### Crystals of space group P3m1 compared by elastic constant C44 and density

The 8 crystals of space group P3m1 in the table below are compared by their elastic constant C44 and density. Every entry is a calculated value, obtained with MACE-MPA-0+D3(BJ) as implemented in MACE 0.3.16.

```
crystal,C44 (GPa),density (g/cm³)
W2Mo2SeS7,11.72,6.6
Mg2Cd4SeS5,10.73,4.1
HfSeS,10.00,7.0
Zn2Cd4SeS5,9.90,4.8
GaIn3Te4,8.26,5.7
Hf5SeS9,7.86,6.4
Hf3PtSe5S3,7.76,7.5
In4I3Cl,6.82,4.8
```

Among these crystals, W2Mo2SeS7 has the highest elastic constant C44, at 11.72 GPa, and In4I3Cl the lowest, at 6.82 GPa. No consistent connection between density and elastic constant C44 can be read from these values.